Point defects in crystals that contain zinc and their calculated distance to the site's neighbours, maximum gap near the Fermi level and change in volume per atom

Listed below are the calculated distance to the site's neighbours, maximum gap near the Fermi level and change in volume per atom of 13 point defects in crystals that contain zinc. All values come from PBE calculations carried out in VASP.

```
crystal,crystal structure,defect,mean distance to neighbours (Å),max. gap near the Fermi level (eV),change in volume (%)
ZnGa2S4,I-4,"Cd-doped, cell of 35 atoms",2.5215,2.170,0.425
TiZnO3,R-3,"Bi-doped, cell of 40 atoms",2.2480,1.568,3.297
Mg2ZnCdO4,R3m,"Al-doped, cell of 32 atoms",1.9993,1.218,-0.179
Zn2CdSeS2,Imm2,"Br-doped, cell of 30 atoms",2.7868,1.113,2.340
ZnSnO3,R-3,"Sb-doped, cell of 40 atoms",2.0526,1.081,1.007
MgZnO2,Pmn2_1,"Cu-doped, cell of 32 atoms",2.0135,1.079,-0.133
ZnSe,wurtzite,"5.56% Al, +2% biaxial strain in the (0001) plane",2.4675,1.061,-0.131
ZnGa2Te4,I-4,"Cd-doped, cell of 35 atoms",2.8309,1.014,0.618
Mg3Zn2O5,R-3m,"Ag-doped, cell of 40 atoms",2.2738,0.951,1.925
MgZn5O6,Cm,"Ga-doped, cell of 24 atoms",1.9212,0.886,1.010
ZnSiN2,R3m,"Ga-doped, −1.6% biaxial strain in the (0001) plane, cell of 28 atoms",1.8509,0.883,0.597
ZnHgS2,P3m1,"Sb-doped, cell of 36 atoms",2.6863,0.382,0.524
Zn3Cd2Te3Se2,R3m,11.1% P,2.3890,0.310,-2.954
```

Among these crystals, the maximum gap near the Fermi level of Cd-doped ZnGa2S4 is the largest, at 2.170 eV. That of Zn3Cd2Te3Se2 with 11.1% P is the smallest, at 0.310 eV. No clear connection between the maximum gap near the Fermi level and the change in volume per atom can be seen among these crystals.